### Results: work function and mean nearest-neighbour distance of films that contain bismuth

In the table, 12 films that contain bismuth are listed together with their work function and mean nearest-neighbour distance, obtained from PBEsol calculations performed in the unnamed code.

```
crystal           crystal structure                     film  work function (eV)  mean nearest-neighbour distance (Å)
Th2BiSb3(100)                     –   9 Å, Bi at the surface               4.736                                 3.10
Cu4BiAs3S4(001)                   –  11 Å, Bi at the surface               4.302                                 2.24
InBi(101)                    P4/nmm                    3.5 Å               4.270                                 2.98
Bi2Se(10-10)                  P-3m1                   10.8 Å               4.215                                 2.90
Ti2TaBi(110)                 P4/mmm                    7.4 Å               4.214                                 2.77
ZnSn2Bi3(001)                     –  10 Å, Zn at the surface               4.047                                 3.00
FeBi2(101)                   I4/mcm                    8.7 Å               4.019                                 2.62
InSnBi(100)                       –   9 Å, In at the surface               3.995                                 3.21
ThBiSe(100)                  P4/nmm                   10.8 Å               3.747                                 3.00
Ti3Nb3Bi2(10-10)                R32                    6.5 Å               3.724                                 2.72
Sc2BiP(11-20)              P6_3/mmc                    9.4 Å               3.643                                 2.63
Na3Bi(110)                        –  13 Å, Na at the surface               3.479                                 3.20
```

When the work function is compared with the mean nearest-neighbour distance across the table, no systematic trend emerges.